Calculated change in volume per atom and distance to the site's neighbours across point defects in crystals that contain zirconium

For 8 point defects in crystals that contain zirconium, we calculated change in volume per atom and distance to the site's neighbours with r2SCAN as implemented in VASP 6.6.1, and the results are collected below.

| crystal | crystal structure | defect | change in volume (%) | mean distance to neighbours (Å) |
|---|---|---|---|---|
| ZrB2 | P6/mmm | C-doped, cell of 24 atoms | −1.0 | 1.789 |
| BaZrO3 | cubic perovskite | 25% Ta | −1.9 | 2.026 |
| ZrWN2 | P-6 | 11.1% Hf | −0.2 | 2.105 |
| ZrTa5C6 | P-3m1 | 6.67% Sc | 0.4 | 2.277 |
| Zr2Hf2WC5 | R-3m | 6.67% N | −0.5 | 2.323 |
| Zr2AlC | P6_3/mmc | 12.5% B | 0.9 | 2.343 |
| ZrV2 | cubic Laves | 25% Ta | 5.8 | 2.697 |
| ZrAl2 | P6_3/mmc | In-doped, cell of 36 atoms | 1.0 | 2.722 |

If you compare crystals two at a time, the one with the larger distance to the site's neighbours mostly also has the larger change in volume per atom. The tendency does not hold for BaZrO3 with 25% Ta and C-doped ZrB2. The distance to the site's neighbours is 2.026 Å for BaZrO3 with 25% Ta and 1.789 Å for C-doped ZrB2, while the change in volume per atom is −1.9 % and −1.0 % respectively, so the change in volume per atom of BaZrO3 with 25% Ta is smaller. The distance to the site's neighbours runs from 1.789 Å for C-doped ZrB2 up to 2.722 Å for In-doped ZrAl2. ZrV2 with 25% Ta and In-doped ZrAl2 have nearly the same distance to the site's neighbours (2.697 Å and 2.722 Å), but clearly different changes in volume per atom: 5.8 % against 1.0 %.